Point defects in crystals that contain oxygen: gap between filled and empty levels and maximum atomic spin moment from calculation

We calculated the gap between filled and empty levels and maximum atomic spin moment of 7 point defects in crystals that contain oxygen using vdW-DF2 as implemented in SIESTA. The table below collects the values. The atomic positions and cells came from an earlier relaxation with r2SCAN.

| crystal | crystal structure | defect | gap between filled and empty levels (eV) | max. spin moment of an atom (μB) |
|---|---|---|---|---|
| TaNbO5 | Pm | N-doped, cell of 28 atoms | 0.795 | 0.8 |
| Rb3NbO8 | I-42m | F-doped, cell of 24 atoms | 0.691 | 0.3 |
| LiLa2FeO6 | R-3 | O interstitial, cell of 41 atoms | 0.626 | 2.3 |
| YScSiO5 | C2 | Y interstitial, cell of 33 atoms | 0.139 | 0.5 |
| MoO2 | fluorite | F-doped, cell of 48 atoms | 0.000 | 1.6 |
| In2Si2O7 | C2/m | Zn-doped, cell of 33 atoms | 0.000 | 0.2 |
| MgScGaO4 | Imma | Ga vacancy, cell of 27 atoms | 0.000 | 0.5 |

No clear link between the gap between filled and empty levels and the maximum atomic spin moment emerged from these values.